# Table of calculated volume per atom and transverse speed of sound: crystals that contain iron

The table lists the volume per atom and transverse speed of sound of 15 crystals that contain iron, calculated with PET-OMat-S in UPET.

```
crystal	structure	volume per atom (Å³)	transverse speed of sound (km/s)
FeCo4Ni3	P3m1	10.8	3.06
FeSe	rock salt	17.3	1.18
MnFe2Co	P4mm	11.4	3.31
FeW3	R-3m	15.2	2.63
Ga2FeSe4	I-42m	24.9	2.05
FeNiGe2	Pmn2_1	13.4	2.84
ZnFeCo2	P4/mmm	11.7	2.98
FeCo3Ni3Pt	P4mm	11.6	2.80
Fe4Co3Pd	Cmmm	12.1	2.37
MnFe2Pd3	P2/m	14.2	2.64
LiFe3Co3Si4	R3m	11.6	3.70
Sr2TaFeO6	P4/mmm	13.0	3.76
TiFeBi2O6	R-3	13.0	2.31
Li3FeN2	Ibam	9.1	4.58
Fe3Co4Ni2Ge3	P-3m1	11.8	1.77
```

Crystals with a higher transverse speed of sound mostly have a smaller volume per atom. The tendency does not hold between MnFe2Pd3 and Fe3Co4Ni2Ge3: the transverse speed of sound is 2.64 km/s for MnFe2Pd3 and 1.77 km/s for Fe3Co4Ni2Ge3, but the volume per atom is 14.2 Å³ for MnFe2Pd3 and 11.8 Å³ for Fe3Co4Ni2Ge3, so MnFe2Pd3 has the larger volume per atom. Averaged over the 7 crystals that contain cobalt, the volume per atom is 11.6 Å³, compared with 15.0 Å³ for the rest. The largest volume per atom belongs to Ga2FeSe4 (24.9 Å³), the smallest to Li3FeN2 (9.1 Å³).